Computed effective electron mass and band gap across crystals that contain oxygen

Calculations with ABINIT at the LDA level have now been completed for 7 crystals that contain oxygen, and the table gives their effective electron mass and band gap. All structures come from an earlier relaxation with r2SCAN. Only the mean atomic mass does not come from the calculations, since it follows directly from the formula.

```
crystal           electron mass (mₑ)  mean atomic mass (u)  band gap (eV)
TiO2 (P6_222)                   1.15                  26.6           3.36
Zr2HfSnO8 (C222)                0.98                  50.6           3.94
ScInBi2O6 (R3)                  0.77                  67.4           2.91
SiO2 (P6_222)                   0.53                  20.0           5.48
SnO2 (P6_222)                   0.34                  50.2           1.88
Sr3PbO4 (Pm-3m)                 0.33                  66.8           1.56
HfGeO4 (P-4m2)                  0.26                  52.5           1.15
```

For effective electron mass, the range runs from 0.26 mₑ for HfGeO4 up to 1.15 mₑ for TiO2. Looking across the table, band gap and effective electron mass tend to rise together, although the trend is not strict. The trend does not hold for SiO2 and TiO2. Although SiO2 has the larger band gap (5.48 eV against 3.36 eV), its effective electron mass is smaller: 0.53 mₑ against 1.15 mₑ.